Calculated change in volume per atom, substitution energy and distance to the site's neighbours of gallium-doped crystals

Calculations with PET-OMat-S+D3(BJ) in UPET gave the change in volume per atom, substitution energy and distance to the site's neighbours of 13 gallium-doped crystals, which are collected in this table.

| crystal | crystal structure | defect | change in volume (%) | substitution energy (eV) | mean distance to neighbours (Å) |
|---|---|---|---|---|---|
| MgZn2O3 | Cm | Ga-doped, cell of 36 atoms | 0.3 | −0.3 | 1.90 |
| Ge3N4 | P6_3/m | Ga-doped, cell of 28 atoms | 0.9 | 0.6 | 1.90 |
| Ge2SnO6 | C2/c | Ga-doped, cell of 36 atoms | −1.9 | 1.1 | 2.03 |
| Mg2HfGeO6 | R3 | Ga-doped, cell of 40 atoms | −0.7 | 6.1 | 2.03 |
| MgZn4O5 | I4/mmm | Ga-doped, cell of 50 atoms | 0.2 | −0.1 | 2.04 |
| MgSnO3 | R-3 | Ga-doped, cell of 40 atoms | −0.6 | 2.7 | 2.06 |
| MgZn3SeS3 | R3m | Ga-doped, cell of 32 atoms | 0.2 | 0.9 | 2.35 |
| MgZn2S3 | R3m | Ga-doped, cell of 24 atoms | 0.8 | 1.2 | 2.37 |
| In4Se3S | P3m1 | Ga-doped, cell of 32 atoms | −1.1 | −0.1 | 2.54 |
| MgCl2 | CdI2 type | Ga-doped, cell of 27 atoms | 0.8 | 3.7 | 2.59 |
| GeSn3Se8 | P-3m1 | Ga-doped, cell of 36 atoms | −2.2 | 0.3 | 2.63 |
| ZnCdTeSe | R3m | Ga-doped, cell of 28 atoms | 1.2 | 0.7 | 2.68 |
| W4Te3Se5 | P3m1 | Ga-doped, cell of 36 atoms | 0.7 | 2.5 | 2.69 |

No clear relation between the substitution energy and the distance to the site's neighbours was seen in this table. Averaged over the 5 crystals that contain zinc, the substitution energy was 0.5 eV. For the rest it was 2.1 eV. Of the crystals in the table, Ga-doped Mg2HfGeO6 had the highest substitution energy, at 6.1 eV, and Ga-doped MgZn2O3 the lowest, at −0.3 eV.

All defects were taken as neutral, with energies referred to atoms exchanged with the pure elements.